Properties of crystals that contain molybdenum: minimum direct gaps

The table lists the minimum direct gaps of 19 crystals that contain molybdenum, as calculated with optB88-vdW in VASP. All structures had previously been relaxed using PBE+D3(BJ). Values of mean atomic mass are taken from the formula and were not calculated.

```
crystal     structure  mean atomic mass (u)  minimum direct gap (eV)
W3MoTe4Se4       Pmm2                122.81                    0.875
WMoTe2Se2          Pm                115.49                    1.126
W3MoTe2Se6       Pmm2                114.71                    0.943
MoTeSe         P6_3mc                100.84                    1.300
WMoSe4           C2/m                 99.28                    1.223
WMoSe4             Cm                 99.28                    1.252
W3MoSe6S2        P3m1                 98.78                    1.224
WMoSe3S          P3m1                 91.46                    1.494
W2MoSe3S3          Cm                 88.52                    1.465
W2Mo2Se5S3         Pm                 87.55                    1.154
Mo3Se5S            Cm                 79.42                    1.333
WMo2Se3S3          Cm                 78.76                    1.375
Mo2TeS3            Cm                 69.28                    1.268
MoSeS           P-3m1                 68.99                    1.588
MoSeS            P3m1                 68.99                    1.190
MoSeS          P6_3mc                 68.99                    1.593
WMoS4            C2/m                 68.01                    1.558
WMoS4            Pmma                 68.01                    1.440
MoS2              R3m                 53.36                    1.768
```

At the top of the range in minimum direct gap stands MoS2 with 1.768 eV. At the bottom stands W3MoTe4Se4 with 0.875 eV. In general, the mean atomic mass is lower where the minimum direct gap is larger.

An exception is seen for WMoSe3S and MoSeS (P3m1): WMoSe3S has the larger minimum direct gap of the two (1.494 eV against 1.190 eV), yet its mean atomic mass is higher (91.46 u against 68.99 u). Among the listed crystals, 5 contain tellurium. Their mean minimum direct gap is 1.102 eV, compared with 1.404 eV for the rest.